**Band gaps of crystals that contain cadmium**

This table gives band gaps for 9 crystals that contain cadmium. The values are not measured. They were calculated with optB88-vdW, using VASP. The structures used here are not relaxed with the same method. They were relaxed earlier with PBE+D3(BJ). Unlike the other columns, the mean atomic mass is fixed by the formula and needs no calculation.

| crystal | structure | mean atomic mass (u) | band gap (eV) |
|---|---|---|---|
| CdI2 | CdI2 type | 122.1 | 2.19 |
| CdO | rock salt | 64.2 | 0.00 |
| CdHgI2Br2 | P-4m2 | 121.1 | 1.12 |
| CdMoTeO6 | P-42_1m | 48.0 | 3.07 |
| CdGeI2O2 | Pmm2 | 78.5 | 0.00 |
| CdSnO2 | P4mm | 65.8 | 0.56 |
| CdGeCl2O2 | Pmm2 | 48.0 | 0.75 |
| Cd2PCl | P3m1 | 72.8 | 0.00 |
| CdGeBr2O2 | Pmm2 | 62.8 | 0.00 |

There is no clear trend linking the mean atomic mass to the band gap in this set of crystals.